The net spin moment per atom, density of states near the Fermi level and work function of films that contain nickel from calculation

Listed in the table are the net spin moment per atom, density of states near the Fermi level and work function of 7 films that contain nickel, computed with vdW-DF-cx using the SIESTA code. Keep in mind that a different method, PBE, was used to relax the crystal structures before these calculations were done.

```
crystal       crystal structure    film  net moment per atom (μB)  DOS within 0.2 eV of the Fermi level (states/eV per atom)  work function (eV)
Fe3Ni2(001)                Immm   6.7 Å                     1.886                                                      1.035               3.992
FeNi(11-20)             WC type   8.8 Å                     1.725                                                      1.027               4.027
Ni2Pd(11-20)              P-3m1   6.6 Å                     0.581                                                      1.877               4.359
Ni3Pt2(001)                C2/m   4.2 Å                     0.669                                                      1.877               4.621
NiPd(001)                  Pmmn   5.4 Å                     0.585                                                      1.904               4.649
NiPt(11-20)             WC type   9.5 Å                     0.527                                                      1.703               4.938
CoNiPt(001)                P2/m  19.2 Å                     0.971                                                      1.255               4.973
```

If you sort the table by net spin moment per atom, you will find that a larger net spin moment per atom generally means a lower density of states near the Fermi level. Look at NiPd(001) and NiPt(11-20) to see that the rule is not strict: NiPd(001) has a larger net spin moment per atom (0.585 μB against 0.527 μB), but a higher density of states near the Fermi level (1.904 states/eV per atom against 1.703 states/eV per atom). Fe3Ni2(001) stands out with the largest net spin moment per atom in the table (1.886 μB), while the smallest net spin moment per atom belongs to NiPt(11-20) (0.527 μB).